The table below lists the elastic constant C12, minimum optical phonon frequency, elastic constant C13 and lattice parameter c of 15 crystals with the wurtzite structure, as calculated with PET-MAD-S 1.6 in UPET 0.3.1.

```
crystal	C12 (GPa)	min. optical phonon at Γ (cm⁻¹)	C13 (GPa)	c (Å)
CdTe	31	29.8	25	7.59
ZnTe	33	46.0	25	7.09
HgTe	33	22.2	24	7.65
GeSn	38	46.1	24	7.14
HgSe	41	24.6	32	7.20
InAs	42	48.5	31	7.09
ZnSe	43	54.6	35	6.57
MgS	48	88.8	41	6.47
HgS	49	22.0	40	6.86
SiGe	53	81.5	33	6.48
ZnS	56	69.1	45	6.24
BP	73	228.8	31	5.30
AlN	118	248.6	97	4.98
WN	130	85.7	261	6.27
VN	190	146.6	213	5.37
```

At the upper end of the range, AlN reaches a minimum optical phonon frequency of 248.6 cm⁻¹. At the lower end stands HgS, with 22.0 cm⁻¹. Where the minimum optical phonon frequency is higher, the lattice parameter c is usually smaller.

This does not hold for CdTe and HgS. The minimum optical phonon frequency is 29.8 cm⁻¹ for CdTe and 22.0 cm⁻¹ for HgS, while the lattice parameter c is 7.59 Å and 6.86 Å, so the lattice parameter c of CdTe is larger. The 3 crystals that contain nitrogen have a mean minimum optical phonon frequency of 160.3 cm⁻¹, compared with 63.5 cm⁻¹ for the others. In the series HgS 22.0 cm⁻¹, HgSe 24.6 cm⁻¹, HgTe 22.2 cm⁻¹, only one element changes, moving down a single group of the periodic table, yet the minimum optical phonon frequency does not change in one direction throughout.